## Mean nearest-neighbour distance, surface energy, band gap and electron affinity across films that contain calcium

Below you'll find 6 films that contain calcium with their mean nearest-neighbour distance, surface energy, band gap and electron affinity. These are calculated values. The method was LDA, run in CP2K 2026.2.

| crystal | crystal structure | film | mean nearest-neighbour distance (Å) | surface energy (J/m²) | band gap (eV) | electron affinity (eV) |
|---|---|---|---|---|---|---|
| CaSO4(100) | Cmcm | 10.5 Å | 1.6215 | 0.4 | 5.661 | 2.1 |
| CaCl2(311) | fluorite | 10.0 Å | 2.6380 | 0.5 | 4.857 | 3.3 |
| CaMoO4(001) | I4_1/a | 8.5 Å | 1.8708 | 0.7 | 3.236 | 4.4 |
| Ca2IN(11-20) | R-3m | 7.5 Å | 2.4847 | 0.7 | 1.369 | 2.3 |
| Ca2ZnN2(100) | I4/mmm | 3.6 Å | 1.9587 | 1.1 | 0.602 | 1.4 |
| CaSnO3(10-11) | R-3 | 13.6 Å | 2.0508 | 1.6 | 2.187 | 3.0 |

For band gap, CaSO4(100) is at the top with 5.661 eV. Ca2ZnN2(100) is at the bottom with 0.602 eV. Crystals with a larger band gap mostly have a lower surface energy. It is a tendency, not a strict rule. CaSnO3(10-11) and Ca2IN(11-20) go against this. CaSnO3(10-11) has the larger band gap, 2.187 eV against 1.369 eV. Yet its surface energy is higher, 1.6 J/m² against 0.7 J/m².